## Point defects in crystals that contain iridium: density of states near the Fermi level, maximum shift of a host atom and outward shift of the neighbours

Listed below are 11 point defects in crystals that contain iridium with their density of states near the Fermi level, maximum shift of a host atom and outward shift of the neighbours. These are calculated values, obtained with r2SCAN in the unnamed code.

```
crystal      crystal structure                                                      defect  DOS within 0.4 eV of the Fermi level (states/eV per atom)  max. shift of a host atom (Å)  mean outward shift of neighbours (Å)
Al2CuIr                   Cmme                         Cu-on-Ir antisite, cell of 32 atoms                                                      0.183                           0.07                                   0.0
Pt3IrSi4                    Pm                                Ir vacancy, cell of 31 atoms                                                      0.193                           0.20                                  -0.1
Al6Cu5Ir                  Pmmm  Cu vacancy (next to 8 Al, 5 Cu and 1 Ir), cell of 23 atoms                                                      0.231                           0.16                                   0.0
Ni5Pt2IrSi8                 Pm           Pt-on-Ni antisite (site 4 of 5), cell of 32 atoms                                                      0.238                           0.11                                   0.1
Zr2PtIr3Si4              P-4m2           Zr-on-Ir antisite (4-fold site), cell of 40 atoms                                                      0.336                           0.21                                   0.2
LaIr3Ge2                P6/mmm                                Ir vacancy, cell of 35 atoms                                                      0.374                           0.14                                   0.0
ZrTaIr2Si2              Pmn2_1                         Ir-on-Zr antisite, cell of 24 atoms                                                      0.430                           0.09                                   0.0
HfTiIr2Si4                  Pm                  Si vacancy (site 3 of 4), cell of 31 atoms                                                      0.476                           0.67                                  -0.1
Al4CoIr2                  R-3m                 Al vacancy (11-fold site), cell of 27 atoms                                                      0.535                           0.09                                   0.0
IrBiO4                    C2/c                                Bi vacancy, cell of 35 atoms                                                      0.615                           0.28                                   0.0
VIr3                    I4/mmm            V-on-Ir antisite (site 1 of 2), cell of 32 atoms                                                      0.737                           0.08                                   0.0
```

In the table, the V-on-Ir antisite in VIr3 has the highest density of states near the Fermi level and the Cu-on-Ir antisite in Al2CuIr the lowest density of states near the Fermi level, with values of 0.737 states/eV per atom and 0.183 states/eV per atom respectively. I see no clear relation between the maximum shift of a host atom and the density of states near the Fermi level in this table. The mean density of states near the Fermi level is 0.256 states/eV per atom for the 3 crystals that contain platinum, against 0.448 states/eV per atom for the rest.